Crystals that contain hafnium: shear modulus, formation energy and mean nearest-neighbour distance

For 7 crystals that contain hafnium I give here the shear modulus, formation energy and mean nearest-neighbour distance. The values come from my own calculations with SevenNet-0, run in SevenNet.

| crystal | structure | shear modulus (GPa) | formation energy (eV/atom) | mean nearest-neighbour distance (Å) |
|---|---|---|---|---|
| BaHfFe2Si2 | P4mm | 32.94 | −0.40 | 2.54 |
| HfVCo2Si2 | Pmc2_1 | 57.99 | −0.75 | 2.38 |
| HfTi3NbN5 | R3m | 101.09 | −1.62 | 2.16 |
| HfTi2CN2 | Imm2 | 136.28 | −1.54 | 2.15 |
| HfW2MoN2 | P4mm | 81.82 | −0.58 | 2.14 |
| ZrHfAl4C5 | R3m | 102.79 | −0.44 | 2.09 |
| HfSiSn2O8 | Cmm2 | 102.17 | −2.32 | 1.93 |

On the whole, the shear modulus is lower where the mean nearest-neighbour distance is larger. Compare HfTi2CN2 and HfSiSn2O8. Although the mean nearest-neighbour distance of HfTi2CN2 (2.15 Å) is larger than that of HfSiSn2O8 (1.93 Å), the shear modulus of HfTi2CN2 (136.28 GPa) is higher than that of HfSiSn2O8 (102.17 GPa). A near match in mean nearest-neighbour distance (2.15 Å for HfTi2CN2, 2.14 Å for HfW2MoN2) does not bring a match in shear modulus, which is 136.28 GPa and 81.82 GPa respectively. A mean shear modulus of 64.37 GPa for the 3 crystals that contain silicon stands against a mean of 105.50 GPa for all others. Of the crystals listed, HfTi2CN2 has the highest shear modulus, 136.28 GPa, and BaHfFe2Si2 the lowest, 32.94 GPa.